## Formation energy and net spin moment per atom of crystals of three elements

Listed here are 19 crystals of three elements together with their formation energy and net spin moment per atom. The values were computed with PBE in VASP 6.6.1.

```
crystal    structure  formation energy (eV/atom)  net moment per atom (μB)
La2Ni3Si2     P2_1/c                      −0.699                     0.000
Sc4CoP        P4/mcc                      −0.591                     0.000
KCr4Sb12        Im-3                      −0.021                     0.645
TaVP            Pnma                      −0.835                     0.000
YFe6Ge6         Cmcm                      −0.278                     0.884
FeNiO3           R-3                      −1.060                     0.000
MnFe2Ni         Pmmm                       0.056                     2.152
FeAuSe2          R3m                       0.015                     0.942
V2AgB2          Cmcm                      −0.219                     0.000
LuMn2Sb2       P-3m1                      −0.151                     1.605
HfNi3B4       P6_3/m                      −0.399                     0.000
Sc3V2Si3    P6_3/mcm                      −0.675                     0.000
NaCo3B        P6/mmm                       0.247                     0.623
VGeP3           Pnma                      −0.137                     0.398
Y3MnAu5          R-3                      −0.719                     0.447
Y2CrNi5          R3m                      −0.262                     0.425
Nb4Co2C        Fd-3m                      −0.277                     0.278
FeCoNi2       P4/mmm                      −0.064                     1.399
Mn2Sn2Pb        Cmce                       0.193                     1.263
```

As a tendency, the crystals whose net spin moment per atom is larger also show a higher formation energy. An exception is found in Y3MnAu5 and V2AgB2: the net spin moment per atom of Y3MnAu5 is larger (0.447 μB against 0.000 μB), but its formation energy of −0.719 eV/atom is lower than the −0.219 eV/atom of V2AgB2. A mean net spin moment per atom of 1.367 μB is found for the 4 crystals that contain manganese, and one of 0.373 μB for the others.